### Mean nearest-neighbour distance and density of crystals of four elements

We calculated the mean nearest-neighbour distance and density of 15 crystals of four elements with PET-OMAD-S in UPET, and the results are listed below. The mean atomic mass is included for reference and follows from the formula alone. Not all of these crystals are known to be makeable. Calculations like these cannot show that, and some of the crystals exist only on paper.

```
crystal      structure  mean nearest-neighbour distance (Å)  density (g/cm³)  mean atomic mass (u)
KLaSn2Te6       P4/mmm                                3.122              5.4                118.10
CsGeI2Br          Pmmm                                3.074              4.8                107.85
Sn2Pb2SeS3      I4/mmm                                2.913              6.8                103.37
Ca3Ag3AsP2         P-6                                2.738              5.5                 64.52
Mg2CdSe2S       Cmc2_1                                2.499              3.8                 58.50
Pd3PtSi2Ge2         Pm                                2.449              9.7                 89.47
NiPd2PtGe4          Pm                                2.439             10.3                 94.64
Zn2CdTeS2         P3m1                                2.424              5.0                 72.48
AlGa3As3P         Amm2                                2.409              4.6                 61.49
AlGa7As6P2          R3                                2.393              5.3                 64.16
LaTiSeO2        P4/mmm                                2.273              6.1                 59.55
TiTa4WC6          P3m1                                2.193             13.3                 85.63
KCuMoN2          P-4m2                                2.183              4.7                 45.32
TiAlBi2O6       P4/mmm                                2.051              8.6                 58.88
ScGaP2O8           P-4                                1.602              2.4                 25.38
```

The mean nearest-neighbour distance and the mean atomic mass mostly go up together in this table: a larger mean nearest-neighbour distance usually comes with a higher mean atomic mass. Not every crystal fits, though. Mg2CdSe2S has a larger mean nearest-neighbour distance than TiTa4WC6 (2.499 Å against 2.193 Å), yet a lower mean atomic mass (58.50 u against 85.63 u).